## Densities of states near the Fermi level for crystals that contain tantalum

We calculated densities of states near the Fermi level for 12 crystals that contain tantalum. The method was PBE. The program was Quantum ESPRESSO. The results are listed below. Geometries were taken from a PBEsol relaxation done beforehand. The mean atomic mass is not a result of the calculations. It follows from the formula.

| crystal | structure | mean atomic mass (u) | DOS within 0.2 eV of the Fermi level (states/eV per atom) |
|---|---|---|---|
| HfTaC | R3m | 124 | 0.602 |
| Ti4TaC5 | R-3m | 43 | 0.218 |
| TaAlNiRu | P4mm | 92 | 0.821 |
| TaNbC2 | P-6m2 | 74 | 0.420 |
| TiTaWC3 | P3m1 | 75 | 0.360 |
| TiTaNb2C4 | P4/mmm | 58 | 0.319 |
| Ta2Be | I4/mcm | 124 | 0.692 |
| Zr3TaSi3Ge | Pmm2 | 76 | 0.485 |
| HfTaSi4 | Amm2 | 79 | 0.439 |
| TiTa4VC4 | C2/m | 87 | 0.256 |
| TiTaSi4 | Amm2 | 57 | 0.432 |
| TaIr2W | P4/mmm | 187 | 0.625 |

The densities of states near the Fermi level mostly follow the mean atomic masses. A crystal with a higher mean atomic mass usually has a higher density of states near the Fermi level. Compare TiTa4VC4 with TiTaSi4. The mean atomic mass of TiTa4VC4, 87 u, is higher than the 57 u of TiTaSi4. The density of states near the Fermi level of TiTa4VC4, 0.256 states/eV per atom, is lower than the 0.432 states/eV per atom of TiTaSi4. This goes against the tendency. Whether all of these crystals can be made is not shown by these calculations. Some have never been made.